## Minimum direct gaps across crystals that contain gallium

Below are calculated minimum direct gaps for 6 crystals that contain gallium. Method: LDA, program: SIESTA. All structures come from an earlier relaxation with PBEsol. No calculation is behind the mean atomic mass. It is read off the formula.

| crystal | minimum direct gap (eV) | mean atomic mass (u) |
|---|---|---|
| Sc4GaN5 (R-3m) | 1.24 | 32 |
| ScGaN2 (R-3m) | 2.79 | 36 |
| ScGa2InO6 (P-3m1) | 2.25 | 40 |
| Ga2InP3 (I-4m2) | 1.20 | 58 |
| Ga2AsP (R3m) | 1.00 | 61 |
| Ga2Se3 (Cc) | 0.93 | 75 |

The largest minimum direct gap belongs to ScGaN2 (2.79 eV), the smallest to Ga2Se3 (0.93 eV). Crystals with a higher mean atomic mass mostly have a smaller minimum direct gap, though not in every case. This does not hold for ScGaN2 and Sc4GaN5, though: the mean atomic mass of ScGaN2 is higher (36 u compared with 32 u), yet its minimum direct gap is larger than that of Sc4GaN5 (2.79 eV compared with 1.24 eV). 3 of the crystals contain scandium. Their minimum direct gap averages 2.09 eV, while the others come to 1.04 eV.